Films that contain silicon and their calculated mean nearest-neighbour distance and surface energy

For 10 films that contain silicon we calculated the mean nearest-neighbour distance and surface energy with Tersoff, using LAMMPS 22 Jul 2025, and the results are collected in the table below.

| crystal | crystal structure | film | mean nearest-neighbour distance (Å) | surface energy (J/m²) |
|---|---|---|---|---|
| SiC7(11-20) | P3m1 | 6.6 Å | 1.576 | 0.7 |
| SiC2(11-20) | P-3m1 | 8.7 Å | 1.618 | 1.5 |
| SiO2(10-10) | P3_121 | 7.2 Å | 1.620 | 2.5 |
| Si2C3(001) | C2/m | 8.4 Å | 1.672 | 2.2 |
| SiC(11-20) | P3m1 | 7.7 Å | 1.723 | 2.3 |
| Si5C3(11-20) | P3m1 | 7.9 Å | 1.865 | 1.5 |
| Si2C(100) | Imm2 | 4.8 Å | 1.924 | 1.7 |
| Si3C(11-20) | P3m1 | 5.1 Å | 1.990 | 1.1 |
| Si7C(010) | Cm | 9.1 Å | 2.086 | 1.1 |
| Si9C(100) | Imm2 | 7.3 Å | 2.124 | 1.2 |

Si9C(100) stands out with the largest mean nearest-neighbour distance, 2.124 Å, whereas the smallest value, 1.576 Å, is found for SiC7(11-20). Across this set, knowing the mean nearest-neighbour distance of a crystal says little about its surface energy. Although the mean nearest-neighbour distance is almost identical for SiC2(11-20) (1.618 Å) and SiO2(10-10) (1.620 Å), the surface energy is 1.5 J/m² for the former and 2.5 J/m² for the latter.